# Crystals of space group Fm-3m: minimum direct gaps

Using VASP 6.6.1 with G0W0@PBE, we obtained the minimum direct gaps of 8 crystals of space group Fm-3m, listed in the table below. Structures used here come from earlier relaxations with PBEsol. Unlike the other columns, the mean atomic mass comes from the formula and not from the calculations.

```
crystal    mean atomic mass (u)  minimum direct gap (eV)
Ba2RuH6                    42.4                     3.27
Ca2OsH6                    30.7                     4.25
K2TeCl6                    46.5                     4.34
Ba2TiSnO6                  53.7                     4.73
Rb2TiCl6                   47.9                     4.82
Ba2YTaO6                   64.1                     4.89
Sr2ZrHfO6                  54.1                     5.10
Sr2HfSnO6                  56.8                     5.72
```

In most pairs of crystals, the one with the higher mean atomic mass also has the larger minimum direct gap. Compare Ba2RuH6 and Ca2OsH6: the mean atomic mass is 42.4 u for Ba2RuH6 and 30.7 u for Ca2OsH6, while the minimum direct gap is 3.27 eV and 4.25 eV. Against the tendency, the minimum direct gap of Ba2RuH6 is smaller. Among the 4 crystals that contain oxygen, the minimum direct gap averages 5.11 eV. Outside this group the average is 4.17 eV. The minimum direct gap is largest for Sr2HfSnO6 at 5.72 eV and smallest for Ba2RuH6 at 3.27 eV. Whether each of these crystals can actually be made is not settled by such calculations, and some are known only on paper.